### Crystals that contain indium: calculated density, density of states near the Fermi level and volume per atom

For 11 crystals that contain indium, we calculated the density, density of states near the Fermi level and volume per atom with HSE03, using the unnamed plane-wave code, and the results are collected in the table below. The mean atomic mass in the table is not a calculated result, but follows directly from the chemical formula.

<table>
<tr><th>crystal</th><th>structure</th><th>density (g/cm³)</th><th>DOS within 0.2 eV of the Fermi level (states/eV per atom)</th><th>volume per atom (Å³)</th><th>mean atomic mass (u)</th></tr>
<tr><td>Ga3InBBi5</td><td>R3m</td><td>7.4</td><td>0.1</td><td>31.108</td><td>138.0</td></tr>
<tr><td>Ga3InBSb5</td><td>R3m</td><td>5.6</td><td>0.0</td><td>27.966</td><td>94.4</td></tr>
<tr><td>In2Au2SnSb</td><td>R3m</td><td>9.6</td><td>0.3</td><td>24.951</td><td>144.0</td></tr>
<tr><td>In2Au2PdSb</td><td>R3m</td><td>10.4</td><td>0.4</td><td>22.747</td><td>142.0</td></tr>
<tr><td>In2CuAu2Sb</td><td>R3m</td><td>9.9</td><td>0.3</td><td>22.527</td><td>134.8</td></tr>
<tr><td>Ga3InBAs5</td><td>R3m</td><td>5.3</td><td>0.0</td><td>22.202</td><td>70.9</td></tr>
<tr><td>InCuSn</td><td>R-3m</td><td>7.5</td><td>0.3</td><td>21.856</td><td>99.0</td></tr>
<tr><td>InCd2N</td><td>R-3m</td><td>7.7</td><td>0.3</td><td>19.112</td><td>88.4</td></tr>
<tr><td>Mg2InN</td><td>R-3m</td><td>4.3</td><td>0.2</td><td>17.127</td><td>44.4</td></tr>
<tr><td>Zn2InN</td><td>R-3m</td><td>7.0</td><td>0.2</td><td>15.486</td><td>64.9</td></tr>
<tr><td>InCu2N</td><td>R-3m</td><td>7.6</td><td>0.4</td><td>13.920</td><td>64.0</td></tr>
</table>

As a rule, though not without exceptions, a higher mean atomic mass goes along with a larger volume per atom in this set. An exception is In2Au2SnSb: its mean atomic mass is higher than that of Ga3InBBi5 (144.0 u against 138.0 u), yet its volume per atom is smaller (24.951 Å³ against 31.108 Å³).

Another case that runs against the trend involves In2Au2PdSb and Ga3InBSb5. Although the mean atomic mass of In2Au2PdSb is higher (142.0 u versus 94.4 u), its volume per atom (22.747 Å³) is smaller than that of Ga3InBSb5 (27.966 Å³). Averaged over the 4 crystals that contain nitrogen, the volume per atom is 16.411 Å³, compared with 24.765 Å³ for the remaining ones.